Maximum atomic spin moment, formation energy and volume per atom of crystals that contain lithium

Below are maximum atomic spin moment, formation energy and volume per atom of 9 crystals that contain lithium, calculated with PBE+U using VASP. The mean atomic mass needs no calculation, just the formula.

| crystal | structure | mean atomic mass (u) | max. spin moment of an atom (μB) | formation energy (eV/atom) | volume per atom (Å³) |
|---|---|---|---|---|---|
| BaLi4Eu2Pb8 | C2/m | 141.8 | 6.8 | -0.36 | 29.6 |
| Li2Ni3MoO8 | P6_3mc | 29.6 | 1.5 | -1.62 | 10.2 |
| Li2Fe3AsO8 | R-3m | 27.5 | 4.3 | -1.88 | 10.8 |
| Cs2Li3CrO4 | Ibam | 40.3 | 2.8 | -1.91 | 15.7 |
| Li3NbCo4O8 | C2/m | 29.8 | 2.7 | -1.97 | 9.7 |
| Li4NbNi3O8 | R-3m | 26.5 | 1.7 | -2.01 | 9.4 |
| LiMn3O4 | C2/m | 29.5 | 4.6 | -2.05 | 10.5 |
| LiMnSnO4 | Imma | 34.9 | 3.9 | -2.14 | 12.0 |
| Li3Cr4O8 | R-3m | 23.8 | 3.0 | -2.32 | 9.8 |

The largest maximum atomic spin moment belongs to BaLi4Eu2Pb8 (6.8 μB) and the smallest to Li2Ni3MoO8 (1.5 μB). Where the maximum atomic spin moment is larger, the volume per atom is mostly larger as well. LiMn3O4 and Cs2Li3CrO4 go against this: LiMn3O4 has the larger maximum atomic spin moment (4.6 μB vs 2.8 μB), yet its volume per atom is smaller (10.5 Å³ vs 15.7 Å³). Not all of these crystals are known to be makeable, and some exist only as calculations. These results don't settle that.